Computed values of mean nearest-neighbour distance and surface energy in films that contain indium

The table lists mean nearest-neighbour distance and surface energy for 13 films that contain indium. All values were calculated with PET-MAD-S 1.6+D3(BJ) in UPET.

| crystal | crystal structure | film | mean nearest-neighbour distance (Å) | surface energy (J/m²) |
|---|---|---|---|---|
| AlIn2BN4(100) | I-4 | 4.6 Å | 1.7471 | 1.9 |
| Al2GaInO6(10-10) | P-3m1 | 5.5 Å | 1.8592 | 1.3 |
| InCuO2(10-10) | R-3m | 5.8 Å | 1.8609 | 1.7 |
| GaIn3N4(11-20) | R3m | 8.6 Å | 2.0282 | 1.6 |
| In2CS(11-20) | P3m1 | 7.6 Å | 2.2377 | 1.0 |
| AlGaIn2P4(11-20) | P3m1 | 8.1 Å | 2.3932 | 0.8 |
| Al2Ga2InAs5(11-20) | R3m | 4.1 Å | 2.4197 | 0.7 |
| In2S3(0001) | R-3c | 5.8 Å | 2.4478 | 0.5 |
| Ga4InAs5(100) | I-4 | 4.6 Å | 2.5339 | 1.2 |
| In3As2P(100) | I-4m2 | 8.5 Å | 2.5719 | 0.7 |
| Al2Ga3InSb6(010) | Cm | 6.6 Å | 2.6517 | 0.7 |
| InAlSb2(11-20) | R3m | 6.8 Å | 2.6864 | 0.7 |
| AlIn4Sb5(100) | Imm2 | 6.9 Å | 2.7498 | 0.6 |

The surface energy and the mean nearest-neighbour distance mostly move in opposite directions. Where the surface energy is higher, the mean nearest-neighbour distance is usually smaller. Compare InAlSb2(11-20) with In2S3(0001). The surface energy is 0.7 J/m² for InAlSb2(11-20) and 0.5 J/m² for In2S3(0001), so it is higher for InAlSb2(11-20). The mean nearest-neighbour distance is 2.6864 Å for InAlSb2(11-20) and 2.4478 Å for In2S3(0001), which is larger for InAlSb2(11-20).